## Calculated volume per atom and maximum zone-centre phonon frequency without LO shift of crystals of space group R3m

The volume per atom and maximum zone-centre phonon frequency without LO shift shown here for 10 crystals of space group R3m come from PET-MAD-S 1.6 calculations run in UPET. The mean atomic mass is taken from the formula rather than from the calculations.

```
crystal     volume per atom (Å³)  mean atomic mass (u)  max. phonon at Γ, no LO shift (cm⁻¹)
InAuSe2                     22.8                117.43                                161.84
MgPbSe2                     32.2                 97.36                                275.88
Cu3AsSe3S                   20.6                 66.82                                294.20
Cd3PbS4                     27.5                 84.08                                297.83
Si3Ge7                      22.0                 59.27                                476.79
ZrNbC                       15.7                 65.38                                579.55
HfTi4CN4                    10.1                 43.80                                656.43
TiInCN                      11.5                 47.18                                658.57
ZrSi8SnC10                  11.5                 27.74                                916.46
CdSiN2                      12.1                 42.13                               1071.64
```

At 1071.64 cm⁻¹, the maximum zone-centre phonon frequency without LO shift of CdSiN2 is the highest maximum zone-centre phonon frequency without LO shift here. The lowest maximum zone-centre phonon frequency without LO shift is that of InAuSe2, at 161.84 cm⁻¹. On the whole, a higher mean atomic mass goes along with a lower maximum zone-centre phonon frequency without LO shift in this table. Compare Cd3PbS4 with Cu3AsSe3S. Although the mean atomic mass of Cd3PbS4 is higher (84.08 u against 66.82 u), its maximum zone-centre phonon frequency without LO shift is higher, at 297.83 cm⁻¹ against 294.20 cm⁻¹. The mean maximum zone-centre phonon frequency without LO shift is 243.97 cm⁻¹ across the 3 crystals that contain selenium, compared with 665.32 cm⁻¹ across the others.